This table contains Fermi velocity and Young's modulus of 7 crystals of the Cu3Au type, computed at the revPBE level with SIESTA.

<table>
<tr><th>crystal</th><th>mean Fermi velocity (×10⁵ m/s)</th><th>Young's modulus (GPa)</th></tr>
<tr><td>NbRh3</td><td>4.96</td><td>359</td></tr>
<tr><td>Li3Au</td><td>6.86</td><td>43</td></tr>
<tr><td>NbIr3</td><td>5.90</td><td>490</td></tr>
<tr><td>InPt3</td><td>3.70</td><td>168</td></tr>
<tr><td>Pd3Pt</td><td>2.53</td><td>138</td></tr>
<tr><td>MnPt3</td><td>4.09</td><td>211</td></tr>
<tr><td>FePd3</td><td>3.21</td><td>178</td></tr>
</table>

The Fermi velocity ranges from 2.53 ×10⁵ m/s for Pd3Pt to 6.86 ×10⁵ m/s for Li3Au. No clear relation between the Fermi velocity and the Young's modulus is seen in this table. A mean Fermi velocity of 3.44 ×10⁵ m/s is found for the 3 crystals that contain platinum. For the others, the mean is 5.23 ×10⁵ m/s.